### Maximum atomic spin moment and maximum gap near the Fermi level across point defects in crystals that contain iodine

For 10 point defects in crystals that contain iodine the table gives maximum atomic spin moment and maximum gap near the Fermi level, each value calculated at the HSE06 level with VASP. All crystal structures had been relaxed with PBE before these calculations were run.

```
crystal   crystal structure                                                             defect  max. spin moment of an atom (μB)  max. gap near the Fermi level (eV)
RbI               rock salt                                        I vacancy, cell of 31 atoms                             0.007                                3.75
BiSeI                  Pnma                                         Pb-doped, cell of 24 atoms                             0.155                                1.76
LiIO3                  P6_3                                 Li-on-I antisite, cell of 30 atoms                             0.218                                2.24
CuAgHgI4               P222                                         Ga-doped, cell of 28 atoms                             0.230                                0.95
Zn2PI                     –                  Zn vacancy (3-fold site), sheet, cell of 35 atoms                             0.240                                1.01
CdI2                      –                                  Tl-doped, sheet, cell of 36 atoms                             0.257                                2.08
AgI                   I-4m2  Se-doped, +3% biaxial strain in the (001) plane, cell of 32 atoms                             0.273                                1.76
CsI               CsCl type                                   I interstitial, cell of 33 atoms                             0.316                                2.29
TlI                  I4/mmm  Cd-doped, +1% biaxial strain in the (001) plane, cell of 32 atoms                             0.353                                0.99
MgI2                      –                                  Te-doped, sheet, cell of 36 atoms                             0.410                                3.13
```

The I vacancy in RbI comes out with the largest maximum gap near the Fermi level in the table, 3.75 eV, while Ga-doped CuAgHgI4 has the smallest, 0.95 eV. Sorting by maximum atomic spin moment leaves the maximum gaps near the Fermi level scattered, so for this set there is no clear link between them.